# Table of density and volume per atom for crystals of space group P-4m2

The following values of density and volume per atom for 17 crystals of space group P-4m2 are calculated, not measured. The calculations used PBE as implemented in the unnamed code. No calculation is needed for the mean atomic mass, which is determined by the formula.

| crystal | density (g/cm³) | mean atomic mass (u) | volume per atom (Å³) |
|---|---|---|---|
| In2BiSb | 6.1 | 140 | 38.39 |
| Cd5HgTe6 | 5.8 | 127 | 36.33 |
| Mg5CdTe6 | 4.0 | 83 | 34.77 |
| MgZnTe2 | 4.5 | 86 | 31.98 |
| BeTe6 | 5.9 | 111 | 31.35 |
| In4SbAs3 | 5.4 | 101 | 31.25 |
| Zn3CdTe4 | 5.5 | 102 | 31.09 |
| AlGa3Sb2 | 4.9 | 80 | 27.33 |
| Ga3In2As3 | 5.1 | 83 | 27.24 |
| TlAgS2 | 5.9 | 94 | 26.46 |
| Ge7Sn | 5.1 | 78 | 25.41 |
| Be3Te4 | 5.0 | 77 | 25.24 |
| Mn2RuSe4 | 5.2 | 75 | 24.05 |
| Ga3AsP2 | 4.4 | 58 | 21.77 |
| ZrSi3O8 | 2.1 | 25 | 20.25 |
| Zr2Si3 | 4.8 | 53 | 18.32 |
| Ge3N | 5.4 | 58 | 17.95 |

The mean atomic mass and the density tend to go up and down together across the table. Ge3N and MgZnTe2 run against this trend. The density of Ge3N is higher (5.4 g/cm³ versus 4.5 g/cm³), while its mean atomic mass is lower (58 u versus 86 u). More room per atom, 31.98 Å³ against 17.95 Å³, explains why MgZnTe2 is less dense than Ge3N although its atoms are heavier. Density being mean atomic mass divided by volume per atom, the volume wins out here. The highest density here belongs to In2BiSb (6.1 g/cm³), and the lowest to ZrSi3O8 (2.1 g/cm³).